Calculated quantities: mean nearest-neighbour distance, degree of spin polarisation near the Fermi level, density of states near the Fermi level and maximum atomic spin moment. Set: 9 crystals that contain iron. Method: LDA. Program: CP2K.

```
crystal,structure,mean nearest-neighbour distance (Å),degree of spin polarisation (%),DOS within 0.2 eV of the Fermi level (states/eV per atom),max. spin moment of an atom (μB)
FeO,zinc blende,1.9409,93.6,0.84,3.65
FeCuTeSe,Pmm2,2.4291,33.3,0.82,2.84
FeTe,rock salt,2.6792,77.9,2.11,2.80
MnFe2Si,Heusler,2.3720,98.0,0.96,2.68
FeNi,P4/mmm,2.4432,37.7,0.60,2.64
AlFe3,Fm-3m,2.4270,47.6,0.83,2.38
Fe2TeSe,P4mm,2.4187,11.4,0.76,2.14
FeSi,P6/mmm,2.3444,61.4,0.70,1.21
VFe2Si,Heusler,2.3877,77.7,0.91,0.44
```

The data show a tendency for a higher density of states near the Fermi level to go with a higher degree of spin polarisation near the Fermi level. FeCuTeSe and FeSi deviate from this tendency. FeCuTeSe has the higher density of states near the Fermi level of the two (0.82 states/eV per atom against 0.70 states/eV per atom), yet its degree of spin polarisation near the Fermi level is lower than that of FeSi (33.3 % against 61.4 %). Fe2TeSe and FeNi also run counter to the tendency. Of the two, Fe2TeSe has the higher density of states near the Fermi level (0.76 states/eV per atom versus 0.60 states/eV per atom), while its degree of spin polarisation near the Fermi level is lower (11.4 % versus 37.7 %). Splitting the table into the 3 crystals that contain silicon and the remainder gives mean degrees of spin polarisation near the Fermi level of 79.0 % and 50.2 %, respectively. The highest degree of spin polarisation near the Fermi level in the table belongs to MnFe2Si (98.0 %), the lowest to Fe2TeSe (11.4 %). FeO and AlFe3 have nearly the same density of states near the Fermi level (0.84 states/eV per atom and 0.83 states/eV per atom) but clearly different degrees of spin polarisation near the Fermi level (93.6 % and 47.6 %).